**Project table of crystals that contain nitrogen with density of states near the Fermi level and Fermi velocity**

For this entry we calculated the density of states near the Fermi level and Fermi velocity of 8 crystals that contain nitrogen, using PBE as implemented in FLEUR MaX-R8.1. The crystal structures were relaxed beforehand with PBEsol, not with the method used for these values. Unlike the other columns, the mean atomic mass is simply worked out from the formula.

```
crystal  structure  DOS within 0.2 eV of the Fermi level (states/eV per atom)  mean Fermi velocity (×10⁵ m/s)  mean atomic mass (u)
Hf2CN         R-3m                                                        0.2                            9.07                 95.75
Zr2CN         R-3m                                                        0.3                            8.16                 52.12
Ga2PN         R-3m                                                        0.3                            8.82                 46.11
Sr2N          R-3m                                                        0.3                            4.66                 63.08
Ti2CN         R-3m                                                        0.3                            6.09                 30.44
HfTiCN        P3m1                                                        0.4                            4.13                 63.09
MoN        WC type                                                        0.5                            6.40                 54.98
CrN      NiAs type                                                        0.7                            3.63                 33.00
```

- If you sort by density of states near the Fermi level, you will see the Fermi velocity fall as the density of states near the Fermi level rises for most of the crystals, though not for every one.
- Take MoN (density of states near the Fermi level 0.5 states/eV per atom, Fermi velocity 6.40 ×10⁵ m/s) and Sr2N (density of states near the Fermi level 0.3 states/eV per atom, Fermi velocity 4.66 ×10⁵ m/s). The first has the higher density of states near the Fermi level, but its Fermi velocity is higher, which goes against the trend.
- Of all the entries, Hf2CN has the highest Fermi velocity, at 9.07 ×10⁵ m/s, and CrN has the lowest, at 3.63 ×10⁵ m/s.